Computed surface energy and work function for films that contain germanium

Calculated surface energy and work function for 9 films that contain germanium follow. Method: PBEsol, program: VASP.

\begin{tabular}{lrrrr}
\hline
crystal & crystal structure & film & surface energy (J/m²) & work function (eV) \\
\hline
CoNiSiGe(010) & P2\_1/m & 6.5 Å & 2.08 & 4.7 \\
TiVGe4(110) & F222 & 4.2 Å & 1.21 & 4.5 \\
TiSiGe(001) & P2/c & 8.4 Å & 2.13 & 4.1 \\
IrRuSiGe(110) & P4mm & 10.3 Å & 1.40 & 4.9 \\
SrCu2Ge2(100) & I4/mmm & 8.4 Å & 1.13 & 4.0 \\
WGe2(001) & I4/mmm & 16.4 Å & 1.83 & 4.5 \\
ThCu2Ge2(100) & I4/mmm & 4.1 Å & 1.55 & 4.2 \\
Si4Ge2SnC3(100) & I-4m2 & 5.2 Å & 1.19 & 4.9 \\
LaCoCuGe2(100) & I-4m2 & 6.2 Å & 1.46 & 3.7 \\
\hline
\end{tabular}

For the 3 crystals that contain copper, the mean work function comes to 4.0 eV. The other crystals give 4.6 eV. Sorting by work function gives no recognisable pattern in surface energy.